This entry covers 7 crystals that contain tin. Their effective hole masses were calculated with rev-vdW-DF2, using Quantum ESPRESSO 7.5. Mean atomic masses are taken from the formulas.

```
crystal,structure,mean atomic mass (u),hole mass (mₑ)
SnPb3O4,I4mm,101,2.692
BaSn3O4,Cm,70,1.231
CdSn3O4,C2/m,67,1.059
ZnSnSeS,P-6m2,74,1.053
SnPbI6,R3,136,0.924
SnO,Cmc2_1,67,0.883
Sn2AsBr,Pmn2_1,98,0.315
```

The largest effective hole mass here is 2.692 mₑ, for SnPb3O4. The smallest is 0.315 mₑ, for Sn2AsBr. These data show no clear trend of mean atomic mass with effective hole mass. The mean effective hole mass is 1.466 mₑ for the 4 crystals that contain oxygen. It is 0.764 mₑ for the remaining ones.